### Comparing crystals of space group P3m1 that contain sulfur by lattice parameter a and density of states near the Fermi level

What follows is a set of 10 crystals of space group P3m1 that contain sulfur, with the lattice parameter a and density of states near the Fermi level of each worked out by calculation with PBE+D3(BJ) in VASP 6.6.1.

| crystal | a (Å) | DOS within 0.2 eV of the Fermi level (states/eV per atom) |
|---|---|---|
| TaSn2SeS5 | 3.584 | 0.2 |
| TiPtSe2S2 | 3.554 | 0.3 |
| ReSnSe3S | 3.519 | 0.6 |
| NbBiSe2S2 | 3.497 | 0.8 |
| NbGaSe2S2 | 3.398 | 0.8 |
| VReTe3S | 3.389 | 0.8 |
| PtWTeS3 | 3.365 | 0.5 |
| TiNbS4 | 3.337 | 0.4 |
| TaMoSeS3 | 3.259 | 0.4 |
| NbMoSeS3 | 3.257 | 0.5 |

The lattice parameter a spans the range from 3.257 Å for NbMoSeS3 to 3.584 Å for TaSn2SeS5. As far as this table goes, the density of states near the Fermi level and the lattice parameter a seem to be unrelated.